### Data set: maximum gap near the Fermi level, distance to the site's neighbours and change in volume per atom of sulfur-doped crystals that contain arsenic

This table lists the maximum gap near the Fermi level, distance to the site's neighbours and change in volume per atom of 13 sulfur-doped crystals that contain arsenic. We calculate all values with PBEsol in the unnamed code.

| crystal | crystal structure | defect | max. gap near the Fermi level (eV) | mean distance to neighbours (Å) | change in volume (%) |
|---|---|---|---|---|---|
| NaLiAsPN4 | I-4 | S-doped, cell of 32 atoms | 1.598 | 2.1576 | 4.59 |
| CdSiAs2 | I-42d | S-doped, cell of 32 atoms | 0.459 | 2.5022 | -0.03 |
| Al4GaInAs2P4 | C2 | S-doped, cell of 36 atoms | 1.344 | 2.4847 | -0.66 |
| CsAs4F13 | I-4 | S-doped, cell of 36 atoms | 2.990 | 2.2540 | 7.52 |
| GaAs | wurtzite | S-doped, cell of 48 atoms | 0.353 | 2.4705 | 0.40 |
| Al3InSb2As2 | C2 | S-doped, cell of 32 atoms | 0.589 | 2.5250 | -1.67 |
| Ga2AsP | Pm | S-doped, cell of 24 atoms | 0.595 | 2.4577 | 0.27 |
| Ga7SbAs3P3 | Imm2 | S-doped, cell of 28 atoms | 0.353 | 2.4484 | 0.13 |
| Al4Ga4As5P3 | Pm | S-doped, cell of 32 atoms | 0.613 | 2.4486 | 0.46 |
| YAlAsP | Pmm2 | S-doped, cell of 32 atoms | 0.466 | 2.5838 | -0.50 |
| Mg2BiAsO6 | Cmcm | S-doped, cell of 40 atoms | 2.622 | 2.4896 | 3.23 |
| MgSnAsP | I2_12_12_1 | S-doped, cell of 32 atoms | 0.645 | 2.5795 | -0.32 |
| Ga5As3P2 | R3m | S-doped, cell of 40 atoms | 0.432 | 2.4744 | 0.82 |

The table's largest distance to the site's neighbours belongs to S-doped YAlAsP (2.5838 Å), its smallest to S-doped NaLiAsPN4 (2.1576 Å). Crystals with a larger change in volume per atom mostly have a smaller distance to the site's neighbours. S-doped Mg2BiAsO6 and S-doped Ga7SbAs3P3 run against this tendency: S-doped Mg2BiAsO6 has the larger change in volume per atom (3.23 % against 0.13 %), yet its distance to the site's neighbours is larger (2.4896 Å against 2.4484 Å).